**Table of maximum zone-centre phonon frequency without LO shift, band gap and mean nearest-neighbour distance for crystals that contain lithium**

For 9 crystals that contain lithium, the table gives the maximum zone-centre phonon frequency without LO shift, band gap and mean nearest-neighbour distance as calculated with PBE in VASP.

| crystal | max. phonon at Γ, no LO shift (cm⁻¹) | band gap (eV) | mean nearest-neighbour distance (Å) |
|---|---|---|---|
| LiCl (zinc blende) | 304.6 | 5.973 | 2.386 |
| LiCu2 (CdI2 type) | 393.9 | 0.000 | 2.589 |
| NaLiBrCl (R3m) | 289.2 | 4.489 | 2.743 |
| Li2AlPd (F-43m) | 423.3 | 0.000 | 2.642 |
| LiGa (Fd-3m) | 346.2 | 0.000 | 2.708 |
| LiGaO2 (P6_3/mmc) | 920.7 | 2.650 | 1.838 |
| BaLi2I4 (P-42m) | 277.5 | 3.692 | 2.891 |
| LiAg2Pb (Heusler) | 233.1 | 0.000 | 2.978 |
| Li3Cd (Fm-3m) | 343.4 | 0.000 | 2.876 |

In most cases, a crystal whose mean nearest-neighbour distance is larger has a lower maximum zone-centre phonon frequency without LO shift. An exception: Li2AlPd, with a larger mean nearest-neighbour distance than LiCl (2.642 Å against 2.386 Å), has a maximum zone-centre phonon frequency without LO shift of 423.3 cm⁻¹, which is higher than the 304.6 cm⁻¹ of LiCl. The maximum zone-centre phonon frequency without LO shift ranges from 233.1 cm⁻¹ for LiAg2Pb to 920.7 cm⁻¹ for LiGaO2.